# Films that contain gallium: ionisation energy, minimum direct gap and surface energy

For 7 films that contain gallium, the table gives the ionisation energy, minimum direct gap and surface energy as calculated with PBEsol using GPAW 26.7.0.

```
crystal,crystal structure,film,ionisation energy (eV),minimum direct gap (eV),surface energy (J/m²)
Al3Ga2InAs6(010),Cm,6.1 Å,5.269,0.440,0.77
GaInSbP(11-20),P3m1,6.3 Å,4.839,0.659,0.40
Ga5InAs6(010),Cm,18.2 Å,4.905,0.697,0.68
Ga6SbAs5(10-10),P31m,12.1 Å,4.955,1.054,0.59
AlGaInP3(11-20),P3m1,7.9 Å,5.432,1.519,0.82
AlGa2In2As5(010),Cm,4.1 Å,5.307,1.563,0.54
Ga2PN(11-20),P3m1,3.5 Å,5.445,2.278,0.65
```

In most cases, a crystal with a larger minimum direct gap also has a higher ionisation energy. Ga5InAs6(010) runs against this: its minimum direct gap is larger than that of Al3Ga2InAs6(010) (0.697 eV against 0.440 eV), yet its ionisation energy is lower (4.905 eV against 5.269 eV).

The 3 crystals that contain phosphorus have a mean minimum direct gap of 1.485 eV. The others average 0.939 eV. Of the crystals listed, Ga2PN(11-20) has the largest minimum direct gap, at 2.278 eV, and Al3Ga2InAs6(010) the smallest, at 0.440 eV.